### Minimum direct gap and maximum zone-centre phonon frequency without LO shift across crystals of space group P4/mmm

Below are 16 crystals of space group P4/mmm with their minimum direct gap and maximum zone-centre phonon frequency without LO shift, calculated with PBEsol using Quantum ESPRESSO 7.5. Unlike the other columns, the mean atomic mass needs no calculation. The formula gives it.

```
crystal,minimum direct gap (eV),"max. phonon at Γ, no LO shift (cm⁻¹)",mean atomic mass (u)
CsKF2,5.2,202,52.50
CsRbClF,4.5,172,68.21
ScTlF4,4.4,514,54.22
SrCdF4,4.1,376,46.00
NaAgCl2,3.3,215,50.44
RbKH2,3.2,770,31.65
CsRbH2,2.8,717,55.10
MgZrAl2O6,2.7,883,26.55
Ca2TiSnO6,2.5,836,34.27
BaSrO2,2.1,284,64.24
Rb2TaNbO6,1.9,765,54.08
Na2NbSbO6,1.8,858,35.66
Tl2IBr,1.5,67,153.89
Ba2TaAlO6,1.3,703,57.86
K3BaSe2I,1.0,157,77.07
SrCa2SbN,0.2,316,60.71
```

Crystals with a higher mean atomic mass tend to have a lower maximum zone-centre phonon frequency without LO shift. Ba2TaAlO6 and NaAgCl2 go against this. Ba2TaAlO6 has the higher mean atomic mass (57.86 u against 50.44 u), yet its maximum zone-centre phonon frequency without LO shift is higher (703 cm⁻¹ against 215 cm⁻¹).